The following 8 crystals with the half-Heusler structure that contain bismuth were calculated with SevenNet-0. The program was SevenNet. The table shows their density, lattice parameter a and formation energy.

```
crystal	density (g/cm³)	a (Å)	formation energy (eV/atom)
LiMgBi	5.528	6.609	-0.237
MgCuBi	7.322	6.457	-0.119
MgHgBi	8.325	7.022	-0.061
YNiBi	8.631	6.498	-0.697
YPdBi	8.773	6.739	-0.948
YRuBi	9.080	6.633	-0.454
ZrCoBi	9.733	6.258	-0.396
YPtBi	10.640	6.751	-1.039
```

The table gives no sign of a clear link between the lattice parameter a and the formation energy. Going down the group in the series YNiBi 6.498 Å, YPdBi 6.739 Å, YPtBi 6.751 Å, the lattice parameter a rises steadily.